A table of maximum shift of a host atom, outward shift of the neighbours and gap between filled and empty levels for point defects in crystals that contain oxygen

For 18 point defects in crystals that contain oxygen, the maximum shift of a host atom, outward shift of the neighbours and gap between filled and empty levels given below were calculated with PBEsol in VASP 6.6.1.

```
crystal     crystal structure                                               defect  max. shift of a host atom (Å)  mean outward shift of neighbours (Å)  gap between filled and empty levels (eV)
AlIn2Cu3O6              P-3m1                         Al vacancy, cell of 47 atoms                            0.3                                 0.252                                      0.00
FeBO3                    R-3c                          B vacancy, cell of 39 atoms                            0.3                                 0.250                                      0.18
MgMoH2O5                  P-1            O vacancy (site 2 of 5), cell of 35 atoms                            0.6                                 0.177                                      1.15
NbInO4                   P2/c                  In-on-Nb antisite, cell of 24 atoms                            0.2                                 0.138                                      0.00
LiNbO3                    R3c                         Li vacancy, cell of 39 atoms                            0.1                                 0.108                                      0.00
SiGe2SnO8                Cmmm                  Sn-on-Ge antisite, cell of 24 atoms                            0.1                                 0.103                                      2.01
AlInCu2O4                R-3m                         In vacancy, cell of 31 atoms                            0.2                                 0.087                                      0.00
Mg2ZnO3                  P2/m    Zn-on-Mg antisite (site 3 of 3), cell of 48 atoms                            0.0                                 0.027                                      2.25
ZrTiO4                 P2_1/m            O vacancy (site 3 of 4), cell of 23 atoms                            0.2                                 0.024                                      0.66
Sc2AlInO6                  R3            O vacancy (site 2 of 2), cell of 39 atoms                            0.3                                 0.002                                      1.74
CaZnO2                   P3m1            O vacancy (site 5 of 6), cell of 35 atoms                            0.1                                -0.008                                      0.82
Ta2Cd2O7                Fd-3m            O vacancy (4-fold site), cell of 43 atoms                            0.0                                -0.011                                      0.91
Mg4ZnO5                  I4/m  O vacancy (next to 4 Mg and 2 Zn), cell of 39 atoms                            0.2                                -0.029                                      2.21
Hf2SiSnO8                Immm  O vacancy (next to 2 Hf and 1 Sn), cell of 35 atoms                            0.5                                -0.057                                      1.85
MgZnRh4O8               F-43m  O vacancy (next to 3 Rh and 1 Zn), cell of 27 atoms                            0.4                                -0.190                                      0.64
Li2SiO3                Cmc2_1            O vacancy (2-fold site), cell of 35 atoms                            0.3                                -0.201                                      4.64
SiGeO4                 C222_1            O vacancy (site 2 of 2), cell of 23 atoms                            0.6                                -0.285                                      4.54
TiSi2O6                  C222                         Si vacancy, cell of 35 atoms                            1.2                                -0.297                                      2.63
```

Crystals with a larger gap between filled and empty levels tend to have a smaller outward shift of the neighbours. The trend does not hold for the Sn-on-Ge antisite in SiGe2SnO8 relative to the O vacancy in MgZnRh4O8. The gap between filled and empty levels is larger for the Sn-on-Ge antisite in SiGe2SnO8 (2.01 eV) than for the O vacancy in MgZnRh4O8 (0.64 eV), while the outward shift of the neighbours is larger for the Sn-on-Ge antisite in SiGe2SnO8 (0.103 Å) than for the O vacancy in MgZnRh4O8 (-0.190 Å). Of the crystals listed, 5 contain silicon. Their gap between filled and empty levels averages 3.13 eV, that of the others 0.81 eV.